For 15 crystals of space group C2/c that contain oxygen, the volume per atom and density were calculated with MACE-MPA-0 in MACE and collected in the table below. The mean atomic mass in the table was not a result of the calculations but followed from the formula.

| crystal | volume per atom (Å³) | mean atomic mass (u) | density (g/cm³) |
|---|---|---|---|
| Al2SiO5 | 8.7 | 20.26 | 3.865 |
| ScAlO3 | 9.7 | 23.99 | 4.127 |
| Na2Al3AgO6 | 10.3 | 27.57 | 4.457 |
| NiH2SeO5 | 10.8 | 24.41 | 3.764 |
| Al2Si2O7 | 10.9 | 20.19 | 3.081 |
| Si2GeO6 | 11.3 | 24.98 | 3.661 |
| MgZnSi2O6 | 11.5 | 24.18 | 3.505 |
| NaMgAlO3 | 12.0 | 20.38 | 2.830 |
| LiNbO3 | 12.6 | 29.57 | 3.895 |
| YTaO4 | 12.7 | 55.64 | 7.296 |
| TaNbH2O6 | 13.2 | 37.19 | 4.676 |
| ZrSi2O6 | 13.3 | 27.04 | 3.370 |
| LaScO3 | 13.6 | 46.37 | 5.677 |
| Ge2SnO6 | 13.9 | 40.00 | 4.792 |
| RbBiO2 | 23.3 | 81.61 | 5.820 |

- A higher density tended to go with a higher mean atomic mass in this table.
- Al2SiO5 and ZrSi2O6 did not fit this. The density of Al2SiO5 was higher (3.865 g/cm³ against 3.370 g/cm³), but its mean atomic mass, 20.26 u, was lower than the 27.04 u of ZrSi2O6.
- ZrSi2O6 is the less dense of the two although its atoms are heavier. The reason is that they take up more room, with a volume per atom of 13.3 Å³ against 8.7 Å³ for Al2SiO5.
- Likewise, ScAlO3 had a higher density than Si2GeO6, 4.127 g/cm³ compared with 3.661 g/cm³. Its mean atomic mass, at 23.99 u, was nevertheless lower than the 24.98 u recorded for Si2GeO6.
- Although the atoms of Si2GeO6 are heavier than those of ScAlO3, Si2GeO6 has the lower density. This is because its volume per atom, 11.3 Å³, exceeds that of ScAlO3, 9.7 Å³, by enough to outweigh the greater mass.
- YTaO4 came out with the highest density (7.296 g/cm³), while NaMgAlO3 had the lowest (2.830 g/cm³).